# Density, effective electron mass, band gap and volume per atom of crystals of three elements

We collect here the density, effective electron mass, band gap and volume per atom of 10 crystals of three elements. HSEsol calculations in VASP 6.6.1 provide every value.

| crystal | structure | density (g/cm³) | electron mass (mₑ) | band gap (eV) | volume per atom (Å³) |
|---|---|---|---|---|---|
| CsNa2Bi | Heusler | 4.839 | 0.05 | 0.6 | 33.3 |
| CsNa2P | Heusler | 3.312 | 0.33 | 1.5 | 26.3 |
| CsNa2As | Heusler | 3.789 | 0.12 | 1.3 | 27.8 |
| YGaO3 | R3c | 6.262 | 0.44 | 5.8 | 11.0 |
| ZnBeTe2 | Pmc2_1 | 5.521 | 0.30 | 2.3 | 24.8 |
| TiNiGe | half-Heusler | 6.939 | 0.63 | 0.9 | 14.3 |
| Zn3HgSe4 | P-4m2 | 6.232 | 0.10 | 1.5 | 23.7 |
| GaAuS2 | I-42d | 6.683 | 0.12 | 1.0 | 20.5 |
| LiGaS2 | I-42d | 3.001 | 0.33 | 4.3 | 19.5 |
| CsNa2Sb | Heusler | 3.937 | 0.28 | 1.2 | 31.7 |

As a rule, the crystals with the larger effective electron mass show the smaller volume per atom. CsNa2P and GaAuS2 run against this trend: CsNa2P has the larger effective electron mass (0.33 mₑ against 0.12 mₑ), yet its volume per atom is larger, 26.3 Å³ against 20.5 Å³. At the top of the range in effective electron mass stands TiNiGe with 0.63 mₑ. At the bottom stands CsNa2Bi with 0.05 mₑ.